**Films with (100) faces: calculated ionisation energy, surface energy, band gap and electron affinity**

This table collects the ionisation energy, surface energy, band gap and electron affinity of 13 films with (100) faces. Each value was calculated in Quantum ESPRESSO with PBE.

```
crystal        crystal structure    film  ionisation energy (eV)  surface energy (J/m²)  band gap (eV)  electron affinity (eV)
CaPbB4C4(100)               I422   8.1 Å                   4.519                    1.9          0.522                    4.00
MgSb2O6(100)            P4_2/mnm   9.5 Å                   8.133                    1.1          1.554                    6.58
SiO2(100)               P4_2/mnm   8.5 Å                   8.660                    1.0          4.593                    4.07
Rb2S3(100)                Cmc2_1  15.1 Å                   4.426                    0.2          1.334                    3.09
CdSiO3(100)                 C2/m   6.7 Å                   6.969                    0.1          2.291                    4.68
Cs2S3(100)                Cmc2_1   3.9 Å                   4.242                    0.2          1.526                    2.72
Mg5ZnO6(100)                C2/m  12.8 Å                   5.103                    0.9          3.120                    1.98
HfTiO4(100)                 P2_1   9.9 Å                   7.277                    1.2          2.427                    4.85
LaCuSO(100)               P4/nmm   4.0 Å                   4.254                    0.7          1.333                    2.92
ScGaO3(100)                 Pnma   8.1 Å                   6.256                    1.3          2.465                    3.79
VAlO4(100)                 I-4m2   3.7 Å                   7.757                    0.2          2.788                    4.97
Si2CN4(100)                 Aea2  11.1 Å                   6.573                    1.2          3.749                    2.82
ZnSb(100)                   Pbca   9.4 Å                   4.771                    0.3          0.815                    3.96
```

With 4.593 eV, the band gap of SiO2(100) is the largest in the table. That of CaPbB4C4(100), 0.522 eV, is the smallest. The table shows a tendency for the ionisation energy to be higher in crystals whose band gap is larger. Mg5ZnO6(100) and MgSb2O6(100) run against this tendency. Mg5ZnO6(100) has the larger band gap of the two (3.120 eV and 1.554 eV), while its ionisation energy is lower (5.103 eV and 8.133 eV). The mean band gap is 3.544 eV among the 3 crystals that contain silicon and 1.788 eV among the others.